# On the density, elastic constant C44 and longitudinal speed of sound of crystals of two elements

Set out below are the density, elastic constant C44 and longitudinal speed of sound of 9 crystals of two elements. Every value was calculated with CP2K, using PBEsol.

```
crystal,structure,density (g/cm³),C44 (GPa),longitudinal speed of sound (km/s)
PdSe,P4_2/mmc,7.01,7.2,3.89
CdSe,wurtzite,5.56,12.5,3.59
InSb,wurtzite,5.53,15.3,3.45
PdTe2,Pa-3,8.16,29.2,3.97
IrBi3,Im-3,11.56,33.8,3.42
TiRu,CsCl type,8.69,95.3,6.74
Ge3N4,I-43d,5.58,146.4,7.30
RhRu3,P-6m2,12.44,159.8,6.85
RuO2,Pa-3,7.83,175.0,8.20
```

The extremes of longitudinal speed of sound are found in RuO2 (8.20 km/s) and IrBi3 (3.42 km/s). In most cases, the crystal with the higher elastic constant C44 of a given pair is also the one with the higher longitudinal speed of sound. Compare IrBi3 with PdSe. With 33.8 GPa against 7.2 GPa, IrBi3 has a higher elastic constant C44, yet its longitudinal speed of sound of 3.42 km/s is lower than the 3.89 km/s of PdSe. Averaged over the 3 crystals that contain ruthenium, the longitudinal speed of sound is 7.26 km/s, compared with 4.27 km/s for the others.